Here I collect 9 point defects in crystals that contain fluorine together with their change in volume per atom, distance to the site's neighbours and gap between filled and empty levels. All values come from my own r2SCAN calculations in VASP.

| crystal | crystal structure | defect | change in volume (%) | mean distance to neighbours (Å) | gap between filled and empty levels (eV) |
|---|---|---|---|---|---|
| LiPF6 | R-3 | Sb-doped, cell of 32 atoms | 5.890 | 1.8859 | 6.293 |
| PbClF | P4/nmm | I-doped, cell of 24 atoms | 4.171 | 3.4460 | 3.400 |
| LiF | wurtzite | O-doped, cell of 36 atoms | 0.544 | 1.9425 | 2.113 |
| LiAuF6 | R-3 | Ag-doped, cell of 32 atoms | -0.617 | 1.9021 | 1.405 |
| Sr3AlO4F | I4/mcm | Cd-doped, cell of 36 atoms | 3.373 | 2.0975 | 0.253 |
| RbCdF3 | cubic perovskite | Ga-doped, cell of 35 atoms | -1.883 | 1.9318 | 0.000 |
| AlTlF4 | P4/mmm | 12.5% O | -1.583 | 1.8889 | 0.000 |
| BaZnSbF | P4/nmm | Li-doped, cell of 32 atoms | 0.246 | 2.7826 | 0.000 |
| NaIO2F2 | Cmcm | Cd-doped, cell of 24 atoms | 1.128 | 2.2523 | 0.000 |

Of the crystals in the table, 3 contain lithium. Their mean gap between filled and empty levels is 3.270 eV, against 0.609 eV for the remaining ones. Where the change in volume per atom is larger, the gap between filled and empty levels is mostly larger as well. Not every pair fits. For Cd-doped NaIO2F2 and Ag-doped LiAuF6 the change in volume per atom is 1.128 % and -0.617 %, the gap between filled and empty levels 0.000 eV and 1.405 eV, so Cd-doped NaIO2F2 has the smaller gap between filled and empty levels in spite of its larger change in volume per atom. Here is another case that does not fit. Compared with O-doped LiF, Cd-doped Sr3AlO4F has the larger change in volume per atom, 3.373 % against 0.544 %, and still its gap between filled and empty levels is smaller: 0.253 eV as opposed to 2.113 eV.